# Sheets that contain bismuth: ionisation energy, minimum direct gap and electron affinity

Below are 9 sheets that contain bismuth with their ionisation energy, minimum direct gap and electron affinity, all calculated with r2SCAN+rVV10 using VASP 6.6.1. Structures: relaxed with r2SCAN+D3(BJ) before the calculations reported here.

```
crystal,form,ionisation energy (eV),minimum direct gap (eV),electron affinity (eV)
BiSb5Te9,2 layers,5.0,0.6,4.323
Bi2Te3,2 layers,5.3,0.9,4.409
Bi2S2O,2 layers,5.1,0.9,4.231
SrBiS2F,single layer,5.3,1.1,4.192
Bi2Sb2Te5Se,single layer,5.4,1.2,4.444
BiSb3Te2Se4,single layer,5.8,1.2,4.657
AgBiCl2O,single layer,5.0,1.5,3.633
Bi2Te2S,single layer,5.7,1.5,4.478
Bi2S3,single layer,6.6,1.8,5.231
```

Crystals with a larger electron affinity mostly have a higher ionisation energy. The tendency does not hold for BiSb5Te9 against SrBiS2F. With an electron affinity of 4.323 eV against 4.192 eV, BiSb5Te9 still has an ionisation energy of 5.0 eV, which is lower than the 5.3 eV of SrBiS2F.